A table of transverse speed of sound, elastic constant C33, volume per atom and bulk modulus for crystals of three elements

Here we look at 10 crystals of three elements. Their transverse speed of sound, elastic constant C33, volume per atom and bulk modulus, given in the table, come from calculations with SevenNet-l3i5 carried out in SevenNet 0.13.0.

```
crystal   structure  transverse speed of sound (km/s)  C33 (GPa)  volume per atom (Å³)  bulk modulus (GPa)
GaAlP2        P-4m2                              3.58      114.9                20.821                  80
Hf4TiN5        R-3m                              3.11      393.6                11.321                 260
Zr4SiO10       R-3m                              3.06      318.7                10.736                 235
AlInS3     P6_3/mmc                              2.74      129.1                21.225                  80
ZrIr3B2      P6/mmm                              2.31      311.7                13.208                 276
TiBiO3          R3m                              2.25      106.1                13.218                  86
FeRhGe        P-62m                              2.17      178.5                14.454                 175
ThAsTe       P4/nmm                              1.64       93.0                27.599                  67
Pb2TeS       P4/mmm                              1.62       97.2                31.520                  40
ThBiSe       P4/nmm                              1.31      121.8                28.667                  73
```

As a rule, though not without exceptions, a higher elastic constant C33 goes together with a higher bulk modulus in this table. One exception is ThBiSe compared with TiBiO3. Its elastic constant C33 of 121.8 GPa exceeds the 106.1 GPa of TiBiO3, while its bulk modulus of 73 GPa is lower than the 86 GPa of TiBiO3. The elastic constant C33 is highest for Hf4TiN5, at 393.6 GPa, and lowest for ThAsTe, at 93.0 GPa.